## Table of formation energy and minimum direct gap for crystals of space group R3m that contain sulfur

For 8 crystals of space group R3m that contain sulfur, the formation energy and minimum direct gap were calculated with LDA using GPAW 26.7.0, and the results are collected below. Keep in mind that the mean atomic mass comes straight from the formula, not from the calculations.

| crystal | formation energy (eV/atom) | minimum direct gap (eV) | mean atomic mass (u) |
|---|---|---|---|
| Mg2SeS | -1.369 | 2.62 | 39.91 |
| Al2SeS | -0.812 | 2.34 | 41.25 |
| WSeS | -0.823 | 1.86 | 98.29 |
| MoSeS | -0.916 | 1.72 | 68.99 |
| CdPbS2 | -0.477 | 1.65 | 95.93 |
| ZnPbS2 | -0.559 | 1.44 | 84.17 |
| Ga2SeS | -0.628 | 1.09 | 62.62 |
| HgPbS2 | -0.283 | 0.89 | 117.98 |

The largest minimum direct gap belongs to Mg2SeS, and the smallest to HgPbS2. The formation energy mostly falls as the minimum direct gap rises.

Al2SeS and MoSeS go against this: Al2SeS has a minimum direct gap of 2.34 eV and MoSeS one of 1.72 eV, but the formation energy is -0.812 eV/atom for Al2SeS and -0.916 eV/atom for MoSeS, so that of Al2SeS is higher. On average, the minimum direct gap comes to 1.33 eV for the 3 crystals that contain lead and to 1.93 eV for the remaining ones. The series ZnPbS2 1.44 eV, CdPbS2 1.65 eV, HgPbS2 0.89 eV shows no steady trend in the minimum direct gap down the group.